I calculated the effective electron mass, band gap and effective hole mass of 10 crystals that contain indium with r2SCAN+D3(BJ) in VASP. The results are in the table. Structure relaxation was done earlier, with PBEsol. Unlike the other columns, the mean atomic mass follows directly from the formula.

```
crystal              electron mass (mₑ)  mean atomic mass (u)  band gap (eV)  hole mass (mₑ)
Al2GaInSe6 (R3)                     0.1                 71.23           0.78            0.51
Al2In3SbAs4 (Cm)                    0.1                 81.99           0.81            0.13
GaInN2 (Cm)                         0.1                 53.14           0.84            0.26
Al4In6SbAs8P (P1)                   0.1                 77.45           0.94            0.17
Al2Ga2InAs5 (I-4m2)                 0.1                 68.28           1.12            0.18
Al2In4As3P3 (Pmm2)                  0.1                 69.24           1.19            0.20
AlGaInN3 (Imm2)                     0.2                 42.26           1.60            0.42
CsInSe3 (P2_1/c)                    0.5                 96.93           1.79            1.28
Al2GaInO6 (Cm)                      0.3                 33.45           3.41            3.17
InB3N4 (P-43m)                      0.8                 25.41           3.88            0.94
```

The effective hole mass is largest for Al2GaInO6 (3.17 mₑ) and smallest for Al2In3SbAs4 (0.13 mₑ). As a tendency, a larger effective hole mass goes with a larger effective electron mass.

An exception is Al2GaInO6: its effective hole mass is larger than that of InB3N4 (3.17 mₑ against 0.94 mₑ), yet its effective electron mass is smaller (0.3 mₑ against 0.8 mₑ). For the 4 crystals that contain arsenic, the effective hole mass averages 0.17 mₑ. The remaining crystals average 1.10 mₑ.